**Calculated band gaps for crystals of space group P-31m**

We calculated the band gaps for 6 crystals of space group P-31m, using PW91 in FLEUR MaX-R8.1, and collected the results in the table that follows. Before any of this, the structures had been relaxed with a different method, PBEsol. We didn't calculate the mean atomic mass. You can read it off the chemical formula.

```
crystal	band gap (eV)	mean atomic mass (u)
Ta2N	0.0	125.3
Nb2N	0.0	66.6
HgAs2O6	0.8	49.6
PbSb2O6	2.0	60.7
CdAs2O6	2.2	39.8
BaSb2O6	3.1	53.0
```

If you sort by band gap, the mean atomic masses tend to drop as you go, so a larger band gap mostly goes with a lower mean atomic mass. An exception is PbSb2O6: its band gap is larger than that of HgAs2O6 (2.0 eV against 0.8 eV), yet its mean atomic mass is higher (60.7 u against 49.6 u).